Below are 10 crystals that contain carbon. Their density and elastic constant C13 come from calculations with PET-MAD-S 1.6 in UPET 0.3.1.

<table>
<tr><th>crystal</th><th>density (g/cm³)</th><th>C13 (GPa)</th></tr>
<tr><td>Ta3WC2 (P3m1)</td><td>15.46</td><td>177.9</td></tr>
<tr><td>ZrW2C3 (P-3m1)</td><td>12.30</td><td>203.0</td></tr>
<tr><td>TiTa5Al2C4 (P3m1)</td><td>11.13</td><td>120.4</td></tr>
<tr><td>TiWCN (R3m)</td><td>10.61</td><td>193.8</td></tr>
<tr><td>HfNbC (R3m)</td><td>10.37</td><td>90.6</td></tr>
<tr><td>TaNb2CN2 (P-6m2)</td><td>10.15</td><td>90.6</td></tr>
<tr><td>Ti3Mo3C2N4 (P3m1)</td><td>6.99</td><td>221.1</td></tr>
<tr><td>Zr2SeC (R-3m)</td><td>6.86</td><td>79.8</td></tr>
<tr><td>Na2TlBC2 (P-6m2)</td><td>5.22</td><td>9.1</td></tr>
<tr><td>Na2InBC2 (P-6m2)</td><td>3.69</td><td>11.1</td></tr>
</table>

Crystals with a higher elastic constant C13 mostly have a higher density as well. This is a trend, not a strict rule. Ti3Mo3C2N4 and TiTa5Al2C4 go against this trend. The elastic constant C13 of Ti3Mo3C2N4 is higher (221.1 GPa against 120.4 GPa). But its density is lower (6.99 g/cm³ against 11.13 g/cm³).